## Density, mean nearest-neighbour distance, band gap and density of states near the Fermi level for a set of crystals of space group I-4m2 that contain phosphorus

Below are calculated values of the density, mean nearest-neighbour distance, band gap and density of states near the Fermi level for 12 crystals of space group I-4m2 that contain phosphorus. The method is PBEsol, and the program is VASP.

\begin{tabular}{lrrrr}
\hline
crystal & density (g/cm³) & mean nearest-neighbour distance (Å) & band gap (eV) & DOS within 0.2 eV of the Fermi level (states/eV per atom) \\
\hline
Ti4PC & 4.249 & 2.144 & 0.00 & 0.80 \\
CaCoNiP2 & 5.330 & 2.381 & 0.00 & 0.72 \\
CaMnIrP2 & 7.688 & 2.447 & 0.00 & 0.46 \\
Ga2SbAs2P & 4.938 & 2.473 & 0.00 & 0.44 \\
CaMnCoP2 & 5.104 & 2.356 & 0.00 & 0.43 \\
CaNiAuP2 & 7.392 & 2.473 & 0.00 & 0.28 \\
AlB2Sb2P & 4.805 & 2.231 & 0.00 & 0.27 \\
AlSb2P3 & 4.056 & 2.505 & 0.00 & 0.26 \\
AlSb2AsP2 & 4.388 & 2.522 & 0.00 & 0.25 \\
In2BSb2P & 5.593 & 2.457 & 0.00 & 0.10 \\
AlIn2PN2 & 5.413 & 2.129 & 0.00 & 0.08 \\
Al5AsP2N2 & 3.090 & 2.133 & 0.00 & 0.06 \\
\hline
\end{tabular}

The density of CaMnIrP2 is 7.688 g/cm³, the highest in the table. The density of Al5AsP2N2 is 3.090 g/cm³, the lowest. In this table, the density and the density of states near the Fermi level show no clear relation.

The mean density is 6.378 g/cm³ for the 4 crystals that contain calcium. It is 4.566 g/cm³ for the remaining crystals. CaCoNiP2 and AlIn2PN2 have nearly the same density, 5.330 g/cm³ and 5.413 g/cm³. Their density of states near the Fermi level differs clearly, 0.72 states/eV per atom against 0.08 states/eV per atom.